For 10 crystals of space group P2/m, we calculated the density of states near the Fermi level and degree of spin polarisation near the Fermi level with PBE, using the unnamed code. The results are collected in the table that follows.

| crystal | DOS within 0.2 eV of the Fermi level (states/eV per atom) | degree of spin polarisation (%) |
|---|---|---|
| LiCo2O4 | 0.6 | 89.4 |
| NaFe2S4 | 0.7 | 96.0 |
| NaCr2S4 | 0.7 | 97.8 |
| Mn3FeSb4 | 0.8 | 27.1 |
| Fe2NiAu | 0.9 | 61.6 |
| CoCu | 0.9 | 60.2 |
| Fe2NiPt | 0.9 | 57.9 |
| Co2Cu | 1.1 | 71.1 |
| MnFe2Co | 1.2 | 35.5 |
| MnFe2Ni | 1.5 | 26.5 |

The degree of spin polarisation near the Fermi level and the density of states near the Fermi level are broadly linked in an inverse way, in that crystals with a higher degree of spin polarisation near the Fermi level mostly show a lower density of states near the Fermi level. One exception is Co2Cu. Its degree of spin polarisation near the Fermi level of 71.1 % is higher than the 27.1 % of Mn3FeSb4, but its density of states near the Fermi level, at 1.1 states/eV per atom, is higher than that of Mn3FeSb4, at 0.8 states/eV per atom. If we separate the 3 crystals that contain manganese from the rest, the mean density of states near the Fermi level comes to 1.2 states/eV per atom for that group and 0.8 states/eV per atom for the others.